Here we collect the formation energy and density of 8 crystals of space group C2/c. The values come from calculations with PBEsol, run in GPAW 26.7.0.

| crystal | formation energy (eV/atom) | density (g/cm³) |
|---|---|---|
| CaCoSi2O6 | -2.453 | 3.80 |
| Al2Ge2O7 | -2.279 | 4.02 |
| BaS2 | -1.483 | 3.91 |
| KFeSe2 | -0.701 | 4.09 |
| K3Bi2 | -0.345 | 4.46 |
| Rb3Bi2 | -0.327 | 4.98 |
| Na3Bi2 | -0.312 | 5.41 |
| LiAgPtH2 | -0.205 | 9.68 |

Crystals with a higher density mostly have a higher formation energy as well. Al2Ge2O7 and BaS2 go against this trend. Al2Ge2O7 has the higher density of the two, 4.02 g/cm³ against 3.91 g/cm³. Yet its formation energy is lower: -2.279 eV/atom against -1.483 eV/atom. Along Na3Bi2 5.41 g/cm³, K3Bi2 4.46 g/cm³, Rb3Bi2 4.98 g/cm³, only one element is replaced, each time by the next one down its group. The density changes direction along the way. The density of Al2Ge2O7 (4.02 g/cm³) is close to that of KFeSe2 (4.09 g/cm³). The formation energy is not. It is -2.279 eV/atom for Al2Ge2O7 and -0.701 eV/atom for KFeSe2. Of all crystals here, LiAgPtH2 has the highest density, with 9.68 g/cm³. At the other end is CaCoSi2O6, with 3.80 g/cm³.